## Table of net spin moment per atom and volume per atom for crystals that contain gadolinium

The table lists the net spin moment per atom and volume per atom of 13 crystals that contain gadolinium, calculated with PBE+U in VASP. Mean atomic masses come from the chemical formulas, not from the calculations.

| crystal | structure | net moment per atom (μB) | volume per atom (Å³) | mean atomic mass (u) |
|---|---|---|---|---|
| Gd2Tl9Ru3 | Cmcm | 0.00 | 23.6 | 175.5 |
| Gd4Pd3Bi8 | P-4m2 | 0.00 | 27.4 | 174.7 |
| CsGd2Ag3Te5 | Cmcm | 0.00 | 32.4 | 128.1 |
| GdIn7Ni2 | I4/mmm | 0.00 | 22.2 | 107.8 |
| GdV6Sn4Pb2 | P6/mmm | 0.53 | 19.3 | 104.0 |
| GdPt4P6 | C2/c | 0.67 | 17.4 | 102.1 |
| GdAlPd2 | Pnma | 1.83 | 19.0 | 99.3 |
| GdCuPt6O8 | Pm-3 | 0.44 | 12.5 | 95.0 |
| Gd3Ni6Ge2 | Im-3m | 1.94 | 16.0 | 88.1 |
| Gd2Ir2S2O5 | I4/mmm | 1.39 | 16.2 | 76.6 |
| GdAl8Tc4 | I4/mmm | 0.55 | 16.4 | 58.5 |
| GdFe4C4 | P4_2/n | 0.51 | 9.8 | 47.6 |
| Li4GdMg8 | C2/m | 0.00 | 22.8 | 29.2 |

A near match in volume per atom (16.2 Å³ for Gd2Ir2S2O5, 16.4 Å³ for GdAl8Tc4) comes with a clear gap in net spin moment per atom (1.39 μB against 0.55 μB). In most cases, a crystal with a larger volume per atom has a smaller net spin moment per atom. Compared with GdCuPt6O8, GdAlPd2 has the larger volume per atom (19.0 Å³ against 12.5 Å³) and still the larger net spin moment per atom (1.83 μB against 0.44 μB).